## Point defects in crystals that contain palladium: density of states near the Fermi level, change in volume per atom and distance to the site's neighbours

For 14 point defects in crystals that contain palladium, the density of states near the Fermi level, change in volume per atom and distance to the site's neighbours were calculated with r2SCAN, using the unnamed code. The results are given in the following table.

| crystal | crystal structure | defect | DOS within 0.4 eV of the Fermi level (states/eV per atom) | change in volume (%) | mean distance to neighbours (Å) |
|---|---|---|---|---|---|
| Y3Pd4 | R-3 | Ni-doped, cell of 28 atoms | 0.49 | -0.562 | 2.880 |
| GaNiPdAs | Pmn2_1 | Pt-doped, cell of 32 atoms | 0.33 | 0.160 | 2.680 |
| Mg2Pd3Si | R-3m | Bi-doped, cell of 24 atoms | 0.27 | 4.907 | 2.702 |
| ThPd | Pnma | Ag-doped, cell of 32 atoms | 0.84 | 0.519 | 3.093 |
| Cu3Pd | Cu3Au type | 8.33% Au | 0.33 | 3.268 | 2.672 |
| Au2PdSn3 | R-3c | Ni-doped, cell of 24 atoms | 0.36 | -1.185 | 2.709 |
| Ni7PdSi4Ge4 | Pm | 25% Pb | 0.32 | 5.095 | 2.684 |
| NiPd2Pt5Si8 | Pm | 6.25% Ga | 0.23 | 0.287 | 2.612 |
| CaPd5Se | P4/mmm | Al-doped, cell of 28 atoms | 0.37 | -2.180 | 2.787 |
| CuPdSi2Ge2 | R3m | Sb-doped, cell of 24 atoms | 0.33 | 3.241 | 2.863 |
| ZrPd7As2 | I4/mmm | Au-doped, cell of 30 atoms | 0.44 | 0.732 | 2.866 |
| PdTe | NiAs type | Cl-doped, cell of 32 atoms | 0.51 | -0.551 | 2.899 |
| Ti2PdPt9 | P4/mmm | Cu-doped, cell of 24 atoms | 0.67 | -0.795 | 2.721 |
| TaPd3 | I4/mmm | Pt-doped, cell of 36 atoms | 0.37 | 0.090 | 2.783 |

On the whole, the density of states near the Fermi level increased with the distance to the site's neighbours, so that crystals with a larger distance to the site's neighbours mostly had a higher density of states near the Fermi level. A comparison of Bi-doped Mg2Pd3Si and Cu3Pd with 8.33% Au gave a contrary result: Bi-doped Mg2Pd3Si had a larger distance to the site's neighbours (2.702 Å, against 2.672 Å for Cu3Pd with 8.33% Au), but its density of states near the Fermi level was lower (0.27 states/eV per atom, against 0.33 states/eV per atom). With values of distance to the site's neighbours of 2.702 Å and 2.721 Å, Bi-doped Mg2Pd3Si and Cu-doped Ti2PdPt9 were almost alike in this respect, yet their density of states near the Fermi level was clearly different: 0.27 states/eV per atom for Bi-doped Mg2Pd3Si and 0.67 states/eV per atom for Cu-doped Ti2PdPt9. Separating the 3 crystals that contain nickel from the others gave a mean distance to the site's neighbours of 2.659 Å for the former and 2.816 Å for the latter. The distance to the site's neighbours was largest for Ag-doped ThPd, at 3.093 Å, and smallest for NiPd2Pt5Si8 with 6.25% Ga, at 2.612 Å.